Calculations with r2SCAN, run in VASP, supplied the mean nearest-neighbour distance and maximum atomic spin moment of the 14 crystals that contain oxygen collected in the table below.

\begin{tabular}{lrr}
\hline
crystal & mean nearest-neighbour distance (Å) & max. spin moment of an atom (μB) \\
\hline
Gd2SeO2 (P-3m1) & 2.447 & 6.8 \\
AmO2 (fluorite) & 2.327 & 5.3 \\
MnO (wurtzite) & 2.064 & 4.5 \\
MgMnO2 (P3m1) & 1.994 & 4.5 \\
Sc2FeRuO6 (R3) & 2.015 & 4.0 \\
MnPdO2 (R-3m) & 1.997 & 3.7 \\
BaMnO3 (R3m) & 2.088 & 2.7 \\
CoO (rock salt) & 2.105 & 2.7 \\
VIn3O6 (R3) & 2.067 & 1.8 \\
HfVMo2O8 (P-4m2) & 1.972 & 1.7 \\
HfTi2MoO8 (C2/m) & 1.978 & 1.5 \\
Ti2NbVO8 (Pmmm) & 1.968 & 1.5 \\
Ta2CuO6 (P-42\_1m) & 1.919 & 0.7 \\
NaV2O5 (Cmcm) & 1.798 & 0.6 \\
\hline
\end{tabular}

NaV2O5 has the smallest mean nearest-neighbour distance in the table (1.798 Å), and Gd2SeO2 the largest (2.447 Å). Broadly speaking, a larger maximum atomic spin moment goes hand in hand with a larger mean nearest-neighbour distance in this table. MgMnO2 and BaMnO3 go against the tendency: MgMnO2 has the larger maximum atomic spin moment of the two (4.5 μB against 2.7 μB), while its mean nearest-neighbour distance is smaller (1.994 Å against 2.088 Å).